Films with (11-20) faces: calculated electron affinity and minimum direct gap

The electron affinity and minimum direct gap of 14 films with (11-20) faces have been calculated with HSE03, using VASP. The results are collected in the following table. Relaxation of the crystal structures was carried out earlier with PBE.

```
crystal          crystal structure             film  electron affinity (eV)  minimum direct gap (eV)
LaAuO2(11-20)                 R-3m            3.9 Å                    1.72                      4.0
BeSe(11-20)               wurtzite           11.0 Å                    2.71                      3.8
Si3Sn(11-20)                  P3m1  4.1 Å, H-capped                    2.62                      3.6
AlN(11-20)                wurtzite            4.7 Å                    3.04                      3.0
CdZnS2(11-20)                  R3m            6.0 Å                    3.66                      2.8
ZnCdTeSe(11-20)               P3m1            8.7 Å                    3.76                      2.1
Pb5TeS4(11-20)                R-3m            4.3 Å                    3.06                      2.1
Al5As2P3(11-20)                R3m            7.9 Å                    4.14                      2.0
ScCuTe2(11-20)                P3m1            8.5 Å                    3.75                      1.7
Sc2CS(11-20)                  P3m1            5.7 Å                    2.20                      1.5
GaInSb2(11-20)                P3m1            9.1 Å                    3.72                      1.4
TiSiC2(11-20)                 P3m1            6.5 Å                    3.08                      1.4
In2PN(11-20)                  P3m1            5.8 Å                    4.48                      1.3
MgSnN2(11-20)                 P3m1            8.6 Å                    4.75                      0.9
```

The smallest electron affinity was calculated for LaAuO2(11-20) and the largest for MgSnN2(11-20), with values of 1.72 eV and 4.75 eV respectively. Where the electron affinity is larger, the minimum direct gap is mostly smaller. An exception is found in CdZnS2(11-20) and Sc2CS(11-20): the electron affinity of CdZnS2(11-20) is larger (3.66 eV against 2.20 eV), yet its minimum direct gap is larger (2.8 eV against 1.5 eV). The electron affinity of AlN(11-20), 3.04 eV, is close to that of TiSiC2(11-20), 3.08 eV. The minimum direct gap, however, is 3.0 eV for AlN(11-20) and 1.4 eV for TiSiC2(11-20).